Crystals that contain cobalt: calculated density and volume per atom

For 8 crystals that contain cobalt, we calculated the density and volume per atom using SevenNet-l3i5 as implemented in SevenNet 0.13.0, and the results are collected here. The mean atomic mass comes from the formula alone and needs no calculation.

```
crystal,mean atomic mass (u),density (g/cm³),volume per atom (Å³)
CoPtSi2 (P2_1/m),77.55,9.547,13.488
V4Co2Ni2SiGe3 (Fmm2),57.08,6.741,14.062
Ga2CoO4 (spinel),37.48,5.766,10.795
CoNiMo2 (Pmmm),77.38,9.819,13.086
Ta4Co6CuRh (Cm),103.65,13.028,13.212
FeCo3 (Pmm2),58.16,8.829,10.938
Fe2Co3Pt3 (P-4m2),109.22,14.103,12.860
AlInFe2Co4 (R-3m),61.15,8.113,12.517
```

The density is highest for Fe2Co3Pt3 (14.103 g/cm³) and lowest for Ga2CoO4 (5.766 g/cm³). Crystals with a higher mean atomic mass tend to have a higher density as well. An exception appears for CoPtSi2 and CoNiMo2, where CoPtSi2 has the higher mean atomic mass (77.55 u against 77.38 u) but a lower density (9.547 g/cm³ against 9.819 g/cm³). Not all of these crystals are known to be makeable, since calculations of this kind cannot show that, and some exist only on paper.